# Shear modulus, longitudinal speed of sound, Debye temperature and elastic constant C11 of crystals of two elements

The table lists the shear modulus, longitudinal speed of sound, Debye temperature and elastic constant C11 of 14 crystals of two elements. All values were calculated with PBEsol in VASP.

```
crystal   structure  shear modulus (GPa)  longitudinal speed of sound (km/s)  elastic Debye temperature (K)  C11 (GPa)
CdTe            R3m                13.94                                3.21                         159.49         62
PtTe       P4_2/mmc                15.55                                3.38                         140.31        139
CuO        P4_2/mmc                23.35                                5.62                         298.82        221
Si2Pb          P3m1                32.06                                4.22                         267.22        102
MgAl         P4/mmm                33.19                                6.73                         476.75        104
Ti2O3         P-3m1                37.26                                5.02                         434.63        279
Si5Sn3        P-43m                41.97                                5.49                         360.47        109
LiH       rock salt                45.25                               10.79                        1198.19         92
NiPd         P6/mmm                53.55                                4.96                         326.35        254
SnO2          Fd-3m                54.43                                5.37                         418.75        138
HfAl3    Cu3Au type                69.17                                5.61                         423.01        188
MoO3         P4/nmm                76.72                                7.23                         580.62        292
Ni2Pd     CdI2 type                86.74                                5.62                         422.14        341
Ni3Pt    Cu3Au type               102.38                                5.31                         408.77        320
```

Of all entries, Ni2Pd has the highest elastic constant C11 (341 GPa) and CdTe the lowest elastic constant C11 (62 GPa). Crystals with a higher elastic constant C11 tend to have a higher shear modulus as well. Compare PtTe and LiH. The elastic constant C11 is 139 GPa for PtTe and 92 GPa for LiH, so PtTe has the higher elastic constant C11. Still, its shear modulus of 15.55 GPa is lower than the 45.25 GPa of LiH. CuO and Si5Sn3 are another exception. CuO has the higher elastic constant C11 (221 GPa against 109 GPa), yet its shear modulus is lower than that of Si5Sn3: 23.35 GPa against 41.97 GPa. In the table, 3 crystals contain nickel. Their mean elastic constant C11 is 305 GPa, compared with 157 GPa for the rest. The elastic constant C11 of PtTe (139 GPa) is close to that of SnO2 (138 GPa). Their shear modulus, however, differs clearly, at 15.55 GPa against 54.43 GPa.